**Ionisation energy, band gap and electron affinity for a set of films that contain oxygen**

The table below gives the ionisation energy, band gap and electron affinity of 12 films that contain oxygen, calculated with HSE06@PBE in GPAW. The structures were not relaxed in these calculations but had been relaxed with PBE before.

| crystal | crystal structure | film | ionisation energy (eV) | band gap (eV) | electron affinity (eV) |
|---|---|---|---|---|---|
| Hf3W2O10(001) | – | 8 Å, W at the surface | 4.467 | 1.5 | 3.0 |
| Ba2SnO4(001) | I4/mmm | 20.2 Å | 4.968 | 3.8 | 1.2 |
| BaO2(001) | I4/mmm | 6.9 Å | 5.707 | 4.2 | 1.5 |
| HfO2(001) | rutile | 4.9 Å | 6.021 | 4.1 | 1.9 |
| Ba2YTaO6(110) | Fm-3m | 9.0 Å | 6.508 | 3.7 | 2.8 |
| Mg2ZnCdO4(010) | Amm2 | 16.0 Å | 7.042 | 2.5 | 4.5 |
| TaSi2BiO8(100) | I-4m2 | 6.9 Å | 7.578 | 4.2 | 3.3 |
| LiAlO2(001) | P4_12_12 | 7.9 Å | 7.626 | 5.4 | 2.2 |
| TeO2(001) | P2_12_12_1 | 13.2 Å | 7.824 | 4.2 | 3.6 |
| YTaO4(100) | P2_1 | 15.5 Å | 7.951 | 4.9 | 3.1 |
| Al3GaO6(100) | – | 12 Å, Ga at the surface | 8.481 | 5.3 | 3.2 |
| SnO2(0001) | P3_121 | 10.6 Å | 8.878 | 3.3 | 5.6 |

There is a general tendency for the electron affinity to be larger where the ionisation energy is higher. This does not hold for YTaO4(100) and Mg2ZnCdO4(010). The ionisation energy of YTaO4(100) is higher, at 7.951 eV against 7.042 eV, but its electron affinity is smaller, at 3.1 eV against 4.5 eV.